Listed below are 9 crystals of space group Fm-3m with their band gap, formation energy and volume per atom, as calculated with revTPSS in VASP.

| crystal | band gap (eV) | formation energy (eV/atom) | volume per atom (Å³) |
|---|---|---|---|
| Ca3In | 0.000 | −0.2212 | 32.09 |
| Ba2ZrPbO6 | 2.281 | −2.5625 | 15.49 |
| Cs2NaAlH6 | 2.885 | −0.3314 | 15.48 |
| InPt7 | 0.000 | −0.1954 | 15.45 |
| InPd7 | 0.000 | −0.2434 | 15.09 |
| TiCu3 | 0.000 | −0.0594 | 12.45 |
| Sr2NbAlO6 | 2.861 | −2.9942 | 12.06 |
| Ca2NbAlO6 | 2.871 | −2.9361 | 11.54 |
| Mg2NbAlO6 | 1.596 | −2.3505 | 11.11 |

A higher formation energy mostly went together with a smaller band gap. An exception was Cs2NaAlH6: its formation energy of −0.3314 eV/atom was higher than the −2.5625 eV/atom of Ba2ZrPbO6, yet its band gap, 2.885 eV, was larger than that of Ba2ZrPbO6, 2.281 eV.